## Crystals of two elements: mean nearest-neighbour distance, transverse speed of sound and Poisson's ratio

Using SevenNet 0.13.0 and SevenNet-0, the mean nearest-neighbour distance, transverse speed of sound and Poisson's ratio were calculated for 18 crystals of two elements, as listed in the table below.

```
crystal               mean nearest-neighbour distance (Å)  transverse speed of sound (km/s)  Poisson's ratio
Ag2Te (P2_1/c)                                       2.92                               1.2             0.40
InRh (CsCl type)                                     2.81                               1.9             0.39
FePd (R-3m)                                          2.66                               2.3             0.30
Mn3W (Fm-3m)                                         2.53                               1.7             0.43
FeMo7 (Im-3m)                                        2.72                               1.3             0.47
ScP (rock salt)                                      2.66                               3.8             0.28
NbN (WC type)                                        2.25                               4.4             0.29
ThRh2 (cubic Laves)                                  2.86                               1.1             0.46
Al2Ni (antifluorite)                                 2.44                               3.2             0.35
TiC (zinc blende)                                    2.06                               1.7             0.47
Al2Co5 (R-3m)                                        2.43                               2.7             0.38
MnW3 (Fm-3m)                                         2.71                               1.5             0.43
Fe5Ni3 (C222)                                        2.49                               2.2             0.35
In2O3 (R-3)                                          2.15                               2.8             0.31
Co4B3 (C2/c)                                         1.99                               3.6             0.34
W3Sb7 (Im-3m)                                        2.82                               1.7             0.38
CoCu (NiAs type)                                     2.49                               2.4             0.35
Sc2O3 (R-3)                                          2.07                               4.5             0.27
```

Crystals with a larger mean nearest-neighbour distance mostly have a lower transverse speed of sound. It does not hold for ScP and TiC. Here the crystal with the larger mean nearest-neighbour distance, ScP (2.66 Å against 2.06 Å), is also the one whose transverse speed of sound is higher (3.8 km/s against 1.7 km/s). Although the mean nearest-neighbour distance is almost the same for TiC and Sc2O3, at 2.06 Å and 2.07 Å, the transverse speed of sound differs clearly: 1.7 km/s against 4.5 km/s.